## A comparison of density and volume per atom across crystals of space group Im-3m

This table collects calculated density and volume per atom for 7 crystals of space group Im-3m. The calculations were carried out in VASP with PBE. The mean atomic mass is fixed by the formula, so it is not one of the calculated results.

| crystal | mean atomic mass (u) | density (g/cm³) | volume per atom (Å³) |
|---|---|---|---|
| TiH3 | 13 | 3.28 | 6.44 |
| Al3HgF4 | 45 | 4.74 | 15.65 |
| As4S | 66 | 5.10 | 21.61 |
| AlPd4 | 91 | 8.33 | 18.05 |
| Lu3HfBe4 | 92 | 8.83 | 17.39 |
| HfAs3 | 101 | 7.86 | 21.30 |
| In3As | 105 | 6.53 | 26.68 |

Of the crystals in the table, In3As has the largest volume per atom (26.68 Å³) and TiH3 has the smallest volume per atom (6.44 Å³). Broadly speaking, the volume per atom and the mean atomic mass rise together, though there are some exceptions.

As4S goes against this. Its volume per atom is larger than that of Lu3HfBe4 (21.61 Å³ against 17.39 Å³), yet its mean atomic mass is lower (66 u against 92 u). For the 3 crystals that contain arsenic, the average volume per atom comes to 23.20 Å³, against 14.38 Å³ for the remaining crystals.